Mean nearest-neighbour distance, elastic constant C44 and elastic constant C11 across crystals that contain zinc

For 12 crystals that contain zinc, we calculated the mean nearest-neighbour distance, elastic constant C44 and elastic constant C11. The calculations used MACE-MPA-0+D3(BJ) and were carried out in MACE.

```
crystal,structure,mean nearest-neighbour distance (Å),C44 (GPa),C11 (GPa)
MgZn3CdTe5,R3m,2.6846,12.8,72.9
Zn4Si3GeSb8,P-4,2.6013,26.9,71.0
Zn2PI,P3m1,2.4094,2.1,85.7
MnZnPCl,R3m,2.3635,8.4,82.6
MgZn4S5,R3m,2.3364,20.7,117.8
Zn3Be2Se2S3,R3m,2.2631,29.1,126.4
ZnPb3O4,I4mm,2.1456,14.6,141.7
MgSc4ZnO8,F-43m,2.0526,88.5,230.6
ZrZnO3,R3c,2.0247,60.9,269.5
MgZn5O6,R3,1.9810,35.6,197.7
ZnGeN2,R3m,1.8876,61.6,283.7
MgZnSi2O6,R3,1.8184,66.6,415.3
```

Of all the crystals here, MgZnSi2O6 has the highest elastic constant C11, at 415.3 GPa. Zn4Si3GeSb8 has the lowest, at 71.0 GPa. There is a clear tendency here. The mean nearest-neighbour distance is usually smaller when the elastic constant C11 is higher. Compare MgZn3CdTe5 with Zn4Si3GeSb8. The elastic constant C11 is 72.9 GPa for MgZn3CdTe5 and 71.0 GPa for Zn4Si3GeSb8. The mean nearest-neighbour distance is 2.6846 Å for MgZn3CdTe5 and 2.6013 Å for Zn4Si3GeSb8. So MgZn3CdTe5 has the higher elastic constant C11 but the larger mean nearest-neighbour distance. Crystals that contain oxygen number 5 here. They have a mean elastic constant C11 of 251.0 GPa, while the others have one of 120.0 GPa.